The following table gives calculated volume per atom, formation energy and density for 10 crystals that contain carbon. The calculations used PBEsol and were carried out with GPAW. Unlike the other columns, the mean atomic mass is obtained from the formula alone.

| crystal | structure | volume per atom (Å³) | formation energy (eV/atom) | mean atomic mass (u) | density (g/cm³) |
|---|---|---|---|---|---|
| Si6GeC3 | Cm | 14.15 | 0.276 | 27.7 | 3.3 |
| ZrHf2WC4 | C2/m | 11.73 | -0.749 | 85.0 | 12.0 |
| Nb2Mo2As3C | P3m1 | 14.80 | -0.345 | 76.8 | 8.6 |
| ZrTa2Si9C12 | P31m | 11.48 | -0.035 | 35.4 | 5.1 |
| Hf5VC4 | P-3m1 | 14.20 | -0.634 | 99.1 | 11.6 |
| Ti2CN | R3m | 12.28 | -0.878 | 30.4 | 4.1 |
| ZrTa5C6 | P-3m1 | 11.22 | -0.735 | 89.0 | 13.2 |
| ZrV2C | Cmcm | 12.54 | -0.361 | 51.3 | 6.8 |
| Si11Ge3C2 | Cm | 17.70 | 0.218 | 34.4 | 3.2 |
| Si2Ge2SnC | I-4m2 | 18.93 | 0.412 | 55.4 | 4.9 |

Across the table, the density mostly rises with the mean atomic mass, though not in every case. The tendency does not hold for Hf5VC4 and ZrHf2WC4. Although the mean atomic mass of Hf5VC4 is higher (99.1 u compared with 85.0 u), its density, 11.6 g/cm³, is lower than that of ZrHf2WC4, 12.0 g/cm³. That Hf5VC4 is less dense than ZrHf2WC4 while having heavier atoms is explained by the space they occupy. Each atom of Hf5VC4 takes up 14.20 Å³, against 11.73 Å³ in ZrHf2WC4. ZrTa5C6 shows the highest density in the set, 13.2 g/cm³, while Si11Ge3C2 shows the lowest, 3.2 g/cm³.